On the minimum optical phonon frequency, elastic constant C44, density and elastic constant C13 of crystals that contain copper

Calculations with PET-OMat-S in UPET yield the minimum optical phonon frequency, elastic constant C44, density and elastic constant C13 for 9 crystals that contain copper. These values make up the table.

| crystal | structure | min. optical phonon at Γ (cm⁻¹) | C44 (GPa) | density (g/cm³) | C13 (GPa) |
|---|---|---|---|---|---|
| V2CuAuTe4 | P-6m2 | 17.3 | 7.8 | 6.5 | 44.36 |
| FeCuSeO | P3m1 | 46.9 | 12.8 | 5.3 | 57.93 |
| HfZnCu2S4 | I-4 | 64.0 | 28.5 | 5.2 | 65.99 |
| HfTiCu2Ge2 | I4mm | 94.3 | 58.0 | 8.9 | 80.49 |
| Ca2MnCuO6 | P4/mmm | -201.5 | 57.9 | 4.4 | 84.27 |
| CoNiCu | P3m1 | 108.3 | 63.0 | 9.0 | 98.84 |
| AlCuPt | P3m1 | 87.0 | 53.8 | 11.0 | 108.75 |
| TaCu | R-3m | 99.5 | 50.5 | 13.0 | 118.88 |
| Ni2CuIr3 | P3m1 | 45.8 | 74.4 | 15.9 | 153.04 |

The density broadly follows the elastic constant C13. Compare Ca2MnCuO6 with V2CuAuTe4. The elastic constant C13 is 84.27 GPa for Ca2MnCuO6 and 44.36 GPa for V2CuAuTe4. The density, however, is 4.4 g/cm³ for Ca2MnCuO6 and 6.5 g/cm³ for V2CuAuTe4, so it is lower for Ca2MnCuO6. At 15.9 g/cm³, the density of Ni2CuIr3 is the highest in the table. At the other end stands Ca2MnCuO6, with 4.4 g/cm³. A negative frequency in this table stands for an imaginary mode. The presence of an imaginary mode means that this form of the structure is not stable. A calculation of this kind does not prove that a crystal can be made. Some of the crystals here exist only on paper.